Calculations with r2SCAN in VASP 6.6.1 supply the density of states near the Fermi level, degree of spin polarisation near the Fermi level and maximum atomic spin moment of the 11 crystals of space group Pm shown below. The crystal structures had previously been relaxed with PBEsol, and these calculations were made on the relaxed structures.

| crystal | DOS within 0.2 eV of the Fermi level (states/eV per atom) | degree of spin polarisation (%) | max. spin moment of an atom (μB) |
|---|---|---|---|
| Fe3CoB4 | 0.59 | 38.5 | 1.7 |
| CoRh | 1.07 | 39.5 | 2.1 |
| Fe4CoNi | 0.60 | 57.5 | 2.8 |
| ZrIrMo2Si4 | 0.50 | 12.2 | 0.6 |
| Co2Pd5Pt | 0.84 | 60.9 | 2.2 |
| MnCo2NiB4 | 0.30 | 45.0 | 1.7 |
| Fe3Co5 | 0.58 | 56.3 | 2.8 |
| FeCo2Pd5 | 0.72 | 65.0 | 3.3 |
| CoRu3Si3Ge | 0.51 | 23.1 | 0.8 |
| HfTiCr2N2 | 0.32 | 28.6 | 1.6 |
| Co5Pd3 | 0.70 | 60.9 | 2.0 |

The values of maximum atomic spin moment lie between 0.6 μB, found for ZrIrMo2Si4, and 3.3 μB, found for FeCo2Pd5. Taken as a whole, the table shows a higher degree of spin polarisation near the Fermi level for crystals whose maximum atomic spin moment is larger. Compare Fe3Co5 and Co5Pd3: the maximum atomic spin moment is larger for Fe3Co5 (2.8 μB against 2.0 μB), whereas the degree of spin polarisation near the Fermi level of Fe3Co5 is lower (56.3 % against 60.9 %). This does not follow the tendency. The mean maximum atomic spin moment is 2.6 μB for the 4 crystals that contain iron, as against 1.6 μB for the rest of the table.